Net spin moment per atom, density of states near the Fermi level and degree of spin polarisation near the Fermi level of crystals of three elements: calculated values

This table gathers net spin moment per atom, density of states near the Fermi level and degree of spin polarisation near the Fermi level for 14 crystals of three elements. All of them came from RPBE calculations run in GPAW. All crystal structures had been relaxed beforehand using PBEsol.

| crystal | structure | net moment per atom (μB) | DOS within 0.2 eV of the Fermi level (states/eV per atom) | degree of spin polarisation (%) |
|---|---|---|---|---|
| MnReS4 | P2/m | 0.1 | 0.3 | 16 |
| CrMoC2 | R-3m | 0.4 | 0.5 | 28 |
| AlCoCu2 | P4mm | 0.0 | 0.5 | 12 |
| BiFeO3 | R3m | 0.7 | 0.6 | 60 |
| ZnCo2Sn | P4/mmm | 0.1 | 0.6 | 20 |
| CoPb2N2 | I4/mmm | 0.5 | 0.6 | 28 |
| FeBiS3 | R3m | 0.5 | 0.6 | 52 |
| MnCoS | half-Heusler | 1.3 | 0.7 | 100 |
| CoNiCu2 | P4mm | 0.5 | 0.7 | 53 |
| Fe5Co4Pd | P4/m | 2.1 | 0.9 | 71 |
| Fe2Co3Pt3 | R-3m | 1.5 | 0.9 | 66 |
| Fe2CoPd3 | Amm2 | 1.4 | 1.0 | 72 |
| InCoAu | P6_3/mmc | 0.3 | 1.0 | 53 |
| Fe2Co3Ni3 | R-3m | 1.5 | 1.4 | 77 |

The degree of spin polarisation near the Fermi level ranged from 12 % for AlCoCu2 to 100 % for MnCoS. The degree of spin polarisation near the Fermi level and the net spin moment per atom tended to go up together in this table. One exception was MnCoS compared with Fe5Co4Pd. Its degree of spin polarisation near the Fermi level was higher, at 100 % versus 71 %, but its net spin moment per atom, at 1.3 μB, was smaller than the 2.1 μB of Fe5Co4Pd. Averaged over the 6 crystals that contain iron, the degree of spin polarisation near the Fermi level came to 66 %. For the others it was 39 %.